### Table of crystals of space group P4mm that contain aluminium: Young's modulus, lattice parameter a and elastic constant C33

Below, the Young's modulus, lattice parameter a and elastic constant C33 of 11 crystals of space group P4mm that contain aluminium are shown. These values were obtained from PET-OMAD-S calculations in UPET 0.3.1.

```
crystal,Young's modulus (GPa),a (Å),C33 (GPa)
TiAlPt2,116.0,3.3910,281
TiAlCu2,98.3,2.8634,132
Ti3Ta2Al11,182.6,3.8853,205
ScAl2InN4,159.4,3.0930,351
Al3PtRhIr,199.2,2.9167,218
Al3NiPtRh,153.2,2.9079,194
La2Al6AgAu,101.4,4.2662,130
Ti2NbAl10W3,147.7,3.8298,224
Al3CoNiRu,244.4,2.9276,311
Al3NiIrRu,271.2,2.9787,340
TiAlAg2,115.1,2.8615,142
```

Of all entries, the lattice parameter a of La2Al6AgAu is largest (4.2662 Å). That of TiAlAg2 is smallest (2.8615 Å). For these crystals, the elastic constant C33 cannot be told from the lattice parameter a. No clear relation is found.